### Films with (11-20) faces and their calculated surface energy and mean nearest-neighbour distance

For 10 films with (11-20) faces, the surface energy and mean nearest-neighbour distance were obtained from PET-OMat-S calculations in UPET 0.3.1 and are collected in the following table.

| crystal | crystal structure | film | surface energy (J/m²) | mean nearest-neighbour distance (Å) |
|---|---|---|---|---|
| GaInAs2(11-20) | R3m | 6.3 Å | 0.49 | 2.527 |
| ScInN2(11-20) | R-3m | 8.1 Å | 1.96 | 2.192 |
| ZrTi2WC4(11-20) | R-3m | 4.7 Å | 3.08 | 2.115 |
| CdSiAs2(11-20) | R3m | 6.2 Å | 0.26 | 2.437 |
| Hf(11-20) | hcp | 6.4 Å | 1.84 | 3.034 |
| AlCu(11-20) | R-3m | 9.6 Å | 1.24 | 2.563 |
| FeNi(11-20) | R-3m | 3.7 Å | 2.30 | 2.375 |
| YCd2(11-20) | P6/mmm | 9.9 Å | 0.93 | 3.024 |
| NaCoO2(11-20) | R-3m | 5.8 Å | 1.07 | 2.000 |
| YAlO3(11-20) | R-3c | 10.5 Å | 1.21 | 1.949 |

The mean nearest-neighbour distance ranges from 1.949 Å for YAlO3(11-20) to 3.034 Å for Hf(11-20). Within this set, the mean nearest-neighbour distance and the surface energy appear to be unrelated.